Below are 12 crystals of space group P3m1. We calculated their formation energy and mean nearest-neighbour distance with LDA, using VASP 6.6.1. The mean atomic mass does not come from the calculations. You can get it from the formula alone.

```
crystal,mean atomic mass (u),formation energy (eV/atom),mean nearest-neighbour distance (Å)
GaIn2Te4,116,-0.19,2.756
Cd6TeSe3S2,92,-0.53,2.569
Al3In3Sb5P,89,-0.10,2.647
Ta3VCN3,81,-1.22,2.159
Ge7Sn,78,0.04,2.468
Al3Ga3Sb5N,76,-0.01,2.451
HfTiNbN3,60,-1.94,2.151
TaNbVC3,60,-0.57,2.145
Zn8SeS7,52,-0.86,2.303
TiNbVN3,39,-1.67,2.079
ScGaN2,36,-1.31,1.967
MgCu3O4,35,-1.23,1.909
```

Of all crystals in the table, Ge7Sn has the highest formation energy (0.04 eV/atom). HfTiNbN3 has the lowest formation energy (−1.94 eV/atom). As a rule, a larger mean nearest-neighbour distance comes with a higher formation energy. There may be exceptions. Not all crystals follow it. GaIn2Te4 has a larger mean nearest-neighbour distance than Ge7Sn, 2.756 Å versus 2.468 Å. Its formation energy, however, is lower: −0.19 eV/atom versus 0.04 eV/atom. Compare HfTiNbN3 with MgCu3O4 as well. The mean nearest-neighbour distance is 2.151 Å for HfTiNbN3 and 1.909 Å for MgCu3O4. So HfTiNbN3 has the larger mean nearest-neighbour distance. But the formation energy of HfTiNbN3 (−1.94 eV/atom) is lower than that of MgCu3O4 (−1.23 eV/atom). This is a further exception. Of the crystals listed, 3 contain niobium. Their formation energy averages −1.39 eV/atom, against −0.60 eV/atom for the others.

Some of these crystals are known only on paper. These calculations do not tell us which ones can be made.